## Crystals that contain niobium compared by density, mean nearest-neighbour distance and density of states near the Fermi level

For 7 crystals that contain niobium, we calculated the density, mean nearest-neighbour distance and density of states near the Fermi level with PBE, using GPAW, and collect the results here.

| crystal | structure | density (g/cm³) | mean nearest-neighbour distance (Å) | DOS within 0.2 eV of the Fermi level (states/eV per atom) |
|---|---|---|---|---|
| NbVSiC | P4/mmm | 5.9 | 2.3112 | 0.67 |
| TiNb2C | P6_3/mmc | 6.7 | 2.3875 | 1.18 |
| Nb3AlN4 | Pm-3m | 7.2 | 2.1861 | 0.53 |
| NbWSi4 | Amm2 | 7.4 | 2.6310 | 0.60 |
| TaNbMo2P4 | Imm2 | 8.0 | 2.4864 | 0.49 |
| Ti2NbAlRu4 | R-3m | 8.7 | 2.6374 | 0.18 |
| Ta3NbSi4 | Pmm2 | 9.6 | 2.6697 | 0.37 |

The highest density in the table belongs to Ta3NbSi4 (9.6 g/cm³), the lowest to NbVSiC (5.9 g/cm³). Crystals with a higher density tend to have a lower density of states near the Fermi level. Compare TiNb2C and NbVSiC: TiNb2C has the higher density, 6.7 g/cm³ against 5.9 g/cm³, yet its density of states near the Fermi level of 1.18 states/eV per atom is higher than the 0.67 states/eV per atom found for NbVSiC. Compared with measurement, PBE usually gives slightly larger volumes and hence slightly lower densities.